Here we collect 11 crystals of space group Fmmm. For each one the table gives the mean nearest-neighbour distance, density of states near the Fermi level, density and net spin moment per atom, calculated with PBEsol using the unnamed code.

```
crystal    mean nearest-neighbour distance (Å)  DOS within 0.2 eV of the Fermi level (states/eV per atom)  density (g/cm³)  net moment per atom (μB)
NbMnB                                    2.288                                                        0.8             7.92                      0.28
FeCoB                                    2.105                                                        0.8             8.16                      0.92
Fe2Co3Pd3                                2.591                                                        0.8            10.17                      1.48
Fe2Co3Ni3                                2.459                                                        0.8             9.11                      1.48
Fe2Co3Pt3                                2.603                                                        0.9            14.37                      1.48
Al2Co3Au3                                2.666                                                        0.9            12.56                      0.32
Al2Co3Cu3                                2.487                                                        0.9             7.75                      0.28
FeNi                                     2.448                                                        0.9             8.80                      1.57
VMnB                                     2.172                                                        0.9             6.92                      0.13
Al2Co3Ag3                                2.650                                                        1.0             8.57                      0.32
Al2Co3Pt3                                2.589                                                        1.1            13.07                      0.60
```

Crystals with a larger mean nearest-neighbour distance tend to have a higher density as well, though not in every case. Compare Al2Co3Ag3 with Al2Co3Pt3: Al2Co3Ag3 has a larger mean nearest-neighbour distance (2.650 Å versus 2.589 Å), and still its density of 8.57 g/cm³ is lower than the 13.07 g/cm³ of Al2Co3Pt3. Among these crystals, Al2Co3Au3 has the largest mean nearest-neighbour distance (2.666 Å) and FeCoB the smallest (2.105 Å).